Calculated values of formation energy and transverse speed of sound, crystals that contain gallium

For 15 crystals that contain gallium, the formation energy and transverse speed of sound were calculated with MACE-MPA-0+D3(BJ) in MACE. The results are given below. Unlike the other columns, the mean atomic mass follows from the formula alone.

```
crystal,structure,formation energy (eV/atom),transverse speed of sound (km/s),mean atomic mass (u)
AlGa2In2Sb5,R3m,-0.063,1.99,100.49
Al2Ga2InSb5,R3m,-0.077,2.13,91.70
Ga3In3AsP5,Cm,-0.263,2.71,65.29
Al2Ga2SbAs3,Cmm2,-0.285,2.58,67.49
AlGa3InN5,P2/m,-0.316,4.05,42.10
Al2GaSbAsP,P1,-0.318,2.90,58.56
GaAlAs2,Pmn2_1,-0.374,2.84,61.64
GaAlP2,Pmn2_1,-0.486,3.58,39.66
GaN,wurtzite,-0.637,4.06,41.87
ZnGa4CdO8,F-43m,-1.919,3.11,41.76
MgZn2GaInO6,Pm,-1.927,2.82,39.60
ScZn2Ga3O8,R-3m,-2.249,3.56,36.63
Al2GaInO6,R3,-2.560,4.28,33.45
Sc2GaInO6,P-3m1,-2.703,2.98,37.04
LuAlGa2O6,R3,-2.797,3.45,43.74
```

Crystals with a higher transverse speed of sound tend to have a lower mean atomic mass, though not without exception. AlGa3InN5 is an exception to this: its transverse speed of sound is higher than that of Sc2GaInO6 (4.05 km/s against 2.98 km/s), yet its mean atomic mass is higher (42.10 u against 37.04 u). Of the crystals listed, 4 contain antimony. Their mean transverse speed of sound is 2.40 km/s, while the others average 3.40 km/s.